We ran PBE calculations in VASP for 6 crystals that contain magnesium, and the table gives their Debye temperature, elastic constant C13, elastic constant C12 and density of states near the Fermi level.

```
crystal   structure  elastic Debye temperature (K)  C13 (GPa)  C12 (GPa)  DOS within 0.2 eV of the Fermi level (states/eV per atom)
MgPb3         P-6m2                          102.3       29.8       32.1                                                       0.49
Mg3ZnIn2      P-62m                          185.6       29.9       30.6                                                       0.38
MgB2         P6/mmm                         1040.2       40.7       53.9                                                       0.23
MgGa2P2    P6_3/mmc                          406.4       32.9       37.5                                                       0.06
MgCd        WC type                          201.2       30.9       33.3                                                       0.33
MgZnTe2      P4/mmm                          219.7       32.1       41.3                                                       0.36
```

Of all entries, MgB2 has the highest elastic constant C12 (53.9 GPa) and Mg3ZnIn2 the lowest elastic constant C12 (30.6 GPa). In most pairs, the crystal with the higher elastic constant C12 also has the higher elastic constant C13. Compare MgPb3 with Mg3ZnIn2. With 32.1 GPa, MgPb3 has a higher elastic constant C12 than Mg3ZnIn2 (30.6 GPa), and still its elastic constant C13 of 29.8 GPa is lower than that of Mg3ZnIn2, which is 29.9 GPa.